Calculated values of the change in volume per atom and distance to the site's neighbours are reported for 11 point defects in crystals that contain germanium. All calculations were performed with tblite at the GFN1-xTB level.

```json
[
  {"crystal": "GeSn", "crystal structure": "wurtzite", "defect": "5.56% Sb", "change in volume (%)": 1.18, "mean distance to neighbours (Å)": 2.8141},
  {"crystal": "SiGe6Sn5", "crystal structure": "P3m1", "defect": "6.67% Sb", "change in volume (%)": 0.34, "mean distance to neighbours (Å)": 2.6835},
  {"crystal": "SiGe3Sn2", "crystal structure": "P3m1", "defect": "In-doped, cell of 36 atoms", "change in volume (%)": -0.99, "mean distance to neighbours (Å)": 2.6763},
  {"crystal": "SiGe2Sn", "crystal structure": "P3m1", "defect": "In-doped, cell of 32 atoms", "change in volume (%)": -0.78, "mean distance to neighbours (Å)": 2.6730},
  {"crystal": "SiGe4", "crystal structure": "R-3m", "defect": "Al-doped, cell of 30 atoms", "change in volume (%)": 0.40, "mean distance to neighbours (Å)": 2.5045},
  {"crystal": "SiGe4Sn3", "crystal structure": "P-43m", "defect": "12.5% P", "change in volume (%)": -9.78, "mean distance to neighbours (Å)": 2.5283},
  {"crystal": "SiGe6", "crystal structure": "C2/m", "defect": "16.7% Ga", "change in volume (%)": 0.49, "mean distance to neighbours (Å)": 2.5425},
  {"crystal": "SiGe3", "crystal structure": "Cm", "defect": "Ga-doped, cell of 32 atoms", "change in volume (%)": 0.64, "mean distance to neighbours (Å)": 2.5231},
  {"crystal": "GeC", "crystal structure": "P3m1", "defect": "5% Sb", "change in volume (%)": 1.45, "mean distance to neighbours (Å)": 2.2339},
  {"crystal": "Si6GeSn", "crystal structure": "P-42m", "defect": "P-doped, cell of 32 atoms", "change in volume (%)": -1.33, "mean distance to neighbours (Å)": 2.3905},
  {"crystal": "Ge", "crystal structure": "P6_3/mmc", "defect": "3.12% P", "change in volume (%)": -0.47, "mean distance to neighbours (Å)": 2.5287}
]
```

The distances to the site's neighbours are not ordered in any evident manner by the changes in volume per atom.